### Table of maximum zone-centre phonon frequency without LO shift and volume per atom for crystals that contain indium

For 11 crystals that contain indium, the maximum zone-centre phonon frequency without LO shift and volume per atom were calculated with SevenNet-l3i5+D3(BJ) using SevenNet, and the results are given below.

| crystal | max. phonon at Γ, no LO shift (cm⁻¹) | volume per atom (Å³) |
|---|---|---|
| Sc4InN5 (C2/m) | 622.91 | 11.5 |
| InGaZnO4 (R3m) | 616.88 | 11.9 |
| YSc2In3N6 (C2/m) | 588.56 | 12.6 |
| AlIn2N3 (Imm2) | 677.70 | 13.8 |
| In2CS (R3m) | 591.89 | 20.7 |
| In2Cu2Se3S (C2) | 296.54 | 23.5 |
| GaInAsP (Pmm2) | 333.96 | 24.1 |
| AlInAs2 (R3m) | 332.64 | 25.6 |
| In4Se3S (Pm) | 262.46 | 29.0 |
| In8Te3Se3S2 (Pm) | 257.63 | 31.1 |
| InAlSb2 (R3m) | 287.49 | 31.8 |

Of all entries, InAlSb2 has the largest volume per atom, at 31.8 Å³, and Sc4InN5 the smallest, at 11.5 Å³. In general, a higher maximum zone-centre phonon frequency without LO shift goes with a smaller volume per atom in this table, although the relation does not hold for every pair. One deviation is found for AlIn2N3 and InGaZnO4. The maximum zone-centre phonon frequency without LO shift is 677.70 cm⁻¹ for AlIn2N3 and 616.88 cm⁻¹ for InGaZnO4, while the volume per atom is 13.8 Å³ and 11.9 Å³, so the volume per atom of AlIn2N3 is larger despite its higher maximum zone-centre phonon frequency without LO shift. The average volume per atom differs between the 3 crystals that contain nitrogen (12.6 Å³) and the rest of the table (24.7 Å³).